**Indium vacancies in crystals that contain oxygen: outward shift of the neighbours, gap between filled and empty levels and maximum shift of a host atom**

In the table below, 9 indium vacancies in crystals that contain oxygen are listed together with their outward shift of the neighbours, gap between filled and empty levels and maximum shift of a host atom, which were calculated with r2SCAN using VASP.

\begin{tabular}{lrrrrr}
\hline
crystal & crystal structure & defect & mean outward shift of neighbours (Å) & gap between filled and empty levels (eV) & max. shift of a host atom (Å) \\
\hline
AlGa2InO6 & R3 & In vacancy, cell of 39 atoms & 0.100 & 0.4 & 0.3 \\
NbInO4 & P2/c & In vacancy, cell of 23 atoms & 0.107 & 0.6 & 0.3 \\
Sc2GaInO6 & R3 & In vacancy, cell of 39 atoms & 0.177 & 0.8 & 0.3 \\
Mg3In2SiO8 & Cm & In vacancy (site 1 of 2), cell of 27 atoms & 0.163 & 0.1 & 0.3 \\
MgIn2O4 & spinel & In vacancy, cell of 27 atoms & 0.206 & 0.0 & 0.2 \\
In2O3 & Ia-3 & In vacancy (site 1 of 2), cell of 39 atoms & 0.179 & 0.0 & 0.2 \\
AlInO3 & R3c & In vacancy, cell of 39 atoms & 0.127 & 0.3 & 0.2 \\
InBO3 & R-3c & In vacancy, cell of 39 atoms & 0.113 & 0.0 & 0.1 \\
MgAlInO4 & Imma & In vacancy, cell of 27 atoms & 0.072 & 0.0 & 0.1 \\
\hline
\end{tabular}

For the 3 crystals that contain magnesium, the mean gap between filled and empty levels is 0.0 eV. For the remaining crystals it is 0.3 eV. As a rule, the crystals with the larger maximum shift of a host atom are also those with the larger gap between filled and empty levels. An exception is found in the In vacancy in Mg3In2SiO8 and the In vacancy in AlInO3: the In vacancy in Mg3In2SiO8 has the larger maximum shift of a host atom of the two (0.3 Å against 0.2 Å), yet its gap between filled and empty levels is smaller than that of the In vacancy in AlInO3 (0.1 eV against 0.3 eV).